Calculated minimum direct gap, density and volume per atom for crystals that contain lithium

Listed are 11 crystals that contain lithium with their minimum direct gap, density and volume per atom, all calculated with PW91 as implemented in SIESTA 5.4.2.

| crystal | structure | minimum direct gap (eV) | density (g/cm³) | volume per atom (Å³) |
|---|---|---|---|---|
| Li3Bi | Fm-3m | 0.875 | 4.95 | 19.3 |
| LiCr4AsO8 | I-4m2 | 1.108 | 4.56 | 10.9 |
| LiCr4SbO8 | I-4m2 | 1.331 | 4.85 | 11.4 |
| LiRhO2 | R-3m | 1.358 | 6.03 | 9.8 |
| LiCr4BiO8 | I-4m2 | 1.421 | 5.64 | 11.6 |
| LiHf2GaO6 | Pmm2 | 1.762 | 6.35 | 13.9 |
| LiIO3 | P6_3 | 2.740 | 4.50 | 13.4 |
| LiNbO3 | R3m | 3.512 | 3.88 | 12.7 |
| Na3LiBr4 | P-43m | 4.409 | 2.43 | 33.8 |
| Li4H3ClO3 | P2_1/m | 4.719 | 1.50 | 11.5 |
| K5LiF6 | P-3m1 | 6.005 | 2.46 | 17.8 |

In general, the density is lower where the minimum direct gap is larger. LiHf2GaO6 and LiCr4AsO8 go against this tendency: LiHf2GaO6 has the larger minimum direct gap (1.762 eV against 1.108 eV), yet its density is higher (6.35 g/cm³ against 4.56 g/cm³). Another counterexample comes from LiRhO2, whose minimum direct gap (1.358 eV) is larger than that of Li3Bi (0.875 eV). Its density, however, is higher, at 6.03 g/cm³ versus 4.95 g/cm³ for Li3Bi.